The table lists the transverse speed of sound, Young's modulus and elastic constant C11 of 13 crystals that contain lithium, calculated with PET-OMAD-S in UPET 0.3.1.

```
crystal	transverse speed of sound (km/s)	Young's modulus (GPa)	C11 (GPa)
Li2NbBiO6 (R-3)	3.41	177.6	207.9
LiZnPt2 (P4/mmm)	1.99	153.3	182.5
Li2ZrF6 (P-31m)	3.15	90.4	97.3
LiAlAg2 (Heusler)	2.19	86.8	97.7
LiInSi (half-Heusler)	2.84	82.3	86.9
Li3P (P6_3/mmc)	4.77	79.7	98.8
LiSc2Rh (Heusler)	2.35	73.6	134.2
KLiS (P4/nmm)	2.96	45.0	55.1
LiAg (CsCl type)	1.51	39.5	51.9
RbLiSe (P4/nmm)	1.98	35.9	46.5
Li2Cd5 (P4/mbm)	1.32	33.0	75.3
Li3NbS4 (P-43m)	1.79	14.9	29.2
CsLi3S2 (P-3m1)	1.39	9.8	15.4
```

The transverse speed of sound ranges from 1.32 km/s for Li2Cd5 to 4.77 km/s for Li3P. A higher Young's modulus is mostly accompanied by a higher transverse speed of sound.

Compared with Li3P, LiZnPt2 has a higher Young's modulus (153.3 GPa against 79.7 GPa), while its transverse speed of sound is lower (1.99 km/s against 4.77 km/s). LiAlAg2 and KLiS also depart from the trend. LiAlAg2 has the higher Young's modulus (86.8 GPa against 45.0 GPa), but its transverse speed of sound is lower than that of KLiS (2.19 km/s against 2.96 km/s).